### Results for crystals that contain tin: calculated formation energy and volume per atom

Listed below are the formation energy and volume per atom of 17 crystals that contain tin, as obtained from calculations at the PBE level with VASP. It should be added that the mean atomic mass follows from the formula alone and is not an outcome of the calculations.

```
crystal,structure,formation energy (eV/atom),volume per atom (Å³),mean atomic mass (u)
ZrSnH4,R-3m,-0.050,9.72,36
CdSi2SnO7,C2,-2.166,12.39,36
Ti3Mn12Sn,Cm,0.035,12.51,58
Sr2TiSnO6,Fm-3m,-2.676,13.06,44
Ca2ZrSnO6,Fm-3m,-2.638,13.77,39
RbKLa2Sn4O12,I4/mmm,-2.100,13.98,53
NbFeSn2O6,Amm2,-1.699,13.99,48
Cu2SnO3,Cc,-0.766,14.72,49
Si3SnC2,Cm,0.547,16.25,38
Ag3Au3Sn2,Pm,-0.067,19.54,144
CoAuSn2,R3,-0.084,20.16,123
Ge5Sn,C2/m,0.028,25.84,80
Lu12Cr2Sn3,I4/mmm,-0.233,25.93,151
PrAuSn,P6_3/mmc,-0.814,26.06,152
ZnCdSnPb2Se5,Cm,-0.471,27.03,111
SnPb2SeS2,Cm,-0.502,27.50,113
Na2In3SnPb2,Pmmm,-0.099,27.83,115
```

The volume per atom ranges from 9.72 Å³ for ZrSnH4 to 27.83 Å³ for Na2In3SnPb2. The data suggest a general tendency: where the volume per atom is larger, the mean atomic mass is usually higher too. An exception is Si3SnC2. Its volume per atom (16.25 Å³) is larger than that of Ti3Mn12Sn (12.51 Å³), yet its mean atomic mass, 38 u, is lower than the 58 u of Ti3Mn12Sn.